### Crystals of space group C2 that contain antimony: calculated mean nearest-neighbour distance and estimated Vickers hardness

Below are mean nearest-neighbour distance and estimated Vickers hardness for 7 crystals of space group C2 that contain antimony. All numbers come from PET-OMat-S calculations run in UPET 0.3.1.

| crystal | mean nearest-neighbour distance (Å) | estimated Vickers hardness (GPa) |
|---|---|---|
| Al2Ga2SbAsP2 | 2.437 | 6 |
| Al6Sb2AsP3 | 2.462 | 6 |
| Al6Sb2As3P | 2.496 | 5 |
| Al2GaIn4B3Sb10 | 2.504 | 4 |
| AlGaIn2BSb5 | 2.556 | 4 |
| In4SbAsP2 | 2.644 | 4 |
| Al2Ga3In4BSb10 | 2.647 | 4 |

At 2.647 Å, the mean nearest-neighbour distance of Al2Ga3In4BSb10 is the largest in the set, while Al2Ga2SbAsP2 sits at the bottom with 2.437 Å. Broadly, where the mean nearest-neighbour distance is larger, the estimated Vickers hardness is lower.